Calculated density of states near the Fermi level and Fermi velocity of crystals that contain silver

The table below gives the calculated density of states near the Fermi level and Fermi velocity of 8 crystals that contain silver, obtained with PW91 in SIESTA 5.4.2. Relaxation of the structures had been done with PBEsol ahead of these runs. Unlike the other columns, the mean atomic mass comes straight from the formula rather than from the calculations.

```json
[
  {"crystal": "AgMo", "structure": "R-3m", "DOS within 0.2 eV of the Fermi level (states/eV per atom)": 0.740, "mean Fermi velocity (×10⁵ m/s)": 6.110, "mean atomic mass (u)": 101.91},
  {"crystal": "TiCoAg2", "structure": "P4mm", "DOS within 0.2 eV of the Fermi level (states/eV per atom)": 0.653, "mean Fermi velocity (×10⁵ m/s)": 3.357, "mean atomic mass (u)": 80.64},
  {"crystal": "Ag2RhRu", "structure": "P4/mmm", "DOS within 0.2 eV of the Fermi level (states/eV per atom)": 1.653, "mean Fermi velocity (×10⁵ m/s)": 2.509, "mean atomic mass (u)": 104.93},
  {"crystal": "CdAg", "structure": "CsCl type", "DOS within 0.2 eV of the Fermi level (states/eV per atom)": 0.249, "mean Fermi velocity (×10⁵ m/s)": 15.345, "mean atomic mass (u)": 110.14},
  {"crystal": "CoCuAg2", "structure": "C2/m", "DOS within 0.2 eV of the Fermi level (states/eV per atom)": 0.892, "mean Fermi velocity (×10⁵ m/s)": 2.901, "mean atomic mass (u)": 84.55},
  {"crystal": "Co3Ag", "structure": "Pmmm", "DOS within 0.2 eV of the Fermi level (states/eV per atom)": 1.087, "mean Fermi velocity (×10⁵ m/s)": 2.787, "mean atomic mass (u)": 71.17},
  {"crystal": "AgAu3", "structure": "C2/m", "DOS within 0.2 eV of the Fermi level (states/eV per atom)": 0.242, "mean Fermi velocity (×10⁵ m/s)": 12.529, "mean atomic mass (u)": 174.69},
  {"crystal": "CoAg3", "structure": "Pmm2", "DOS within 0.2 eV of the Fermi level (states/eV per atom)": 0.954, "mean Fermi velocity (×10⁵ m/s)": 2.644, "mean atomic mass (u)": 95.64}
]
```

The highest Fermi velocity belongs to CdAg (15.345 ×10⁵ m/s), the lowest Fermi velocity to Ag2RhRu (2.509 ×10⁵ m/s). In most cases a crystal with a higher density of states near the Fermi level has a lower Fermi velocity.

Not every pair fits. AgMo has a density of states near the Fermi level of 0.740 states/eV per atom and TiCoAg2 one of 0.653 states/eV per atom, yet the Fermi velocity of AgMo (6.110 ×10⁵ m/s) is higher than that of TiCoAg2 (3.357 ×10⁵ m/s). Averaged over the 4 crystals that contain cobalt, the Fermi velocity is 2.922 ×10⁵ m/s. For the others it is 9.123 ×10⁵ m/s.